## Calculated densities of states near the Fermi level of crystals of space group R3m

This table gives densities of states near the Fermi level for 18 crystals of space group R3m. The values are not measured. They were calculated with r2SCAN, using the unnamed code. The crystal structures were relaxed beforehand with a different method, PBEsol. The column with the mean atomic mass was not calculated. It is obtained from the formula of each crystal.

```
crystal,mean atomic mass (u),DOS within 0.2 eV of the Fermi level (states/eV per atom)
AlMo2Si2N5,34.5,0.196
Si2GeC,35.2,0.166
VMo2Si2N5,36.9,0.410
ZrTi2NbN4,42.0,0.387
Si5Ge4C,44.3,0.061
Li4ZnIn2Co,47.7,0.426
HfMo2Si2N5,49.7,0.312
Ga2AsN,57.1,0.113
TaSiC2,58.3,0.362
HfTiN2,63.6,0.347
ZrHfCN,73.9,0.226
ZrHfCO,74.4,0.264
CoNi2Pd2,77.8,1.121
Si4GeSn5,77.9,0.151
K2Ga3Cd3,78.1,0.338
Co2Cu4Pt,81.0,0.622
In4As2PN,81.8,0.076
HfWSiC,100.6,0.346
```

For these crystals, the mean atomic mass and the density of states near the Fermi level are not related in any obvious way. Although Co2Cu4Pt and In4As2PN are almost equal in mean atomic mass (81.0 u, 81.8 u), they differ clearly in density of states near the Fermi level (0.622 states/eV per atom, 0.076 states/eV per atom). Among these crystals, the density of states near the Fermi level ranges from 0.061 states/eV per atom for Si5Ge4C to 1.121 states/eV per atom for CoNi2Pd2.